We calculated the maximum atomic spin moment and gap between filled and empty levels of 6 point defects in crystals that contain oxygen with revPBE, running VASP, and the values are set out in the table below. The atomic positions and cells had been relaxed with PBEsol before the present calculations were made.

```
crystal    crystal structure                                      defect  max. spin moment of an atom (μB)  gap between filled and empty levels (eV)
HfCdAs2O8              I-4m2                  Ge-doped, cell of 36 atoms                               0.1                                     0.000
Mg2Pd3O8              P6_3mc  Mg vacancy (6-fold site), cell of 25 atoms                               0.2                                     0.000
HfTiO4                P2_1/m                   P-doped, cell of 48 atoms                               0.2                                     0.000
MgGa2O4               spinel                Mg vacancy, cell of 27 atoms                               0.4                                     0.200
YScSiO5                   C2  middle pair of F dopants, cell of 32 atoms                               0.6                                     0.208
WPbO4                 I4_1/a                  Cl-doped, cell of 24 atoms                               0.7                                     0.430
```

Crystals with a larger maximum atomic spin moment tended to have a larger gap between filled and empty levels as well.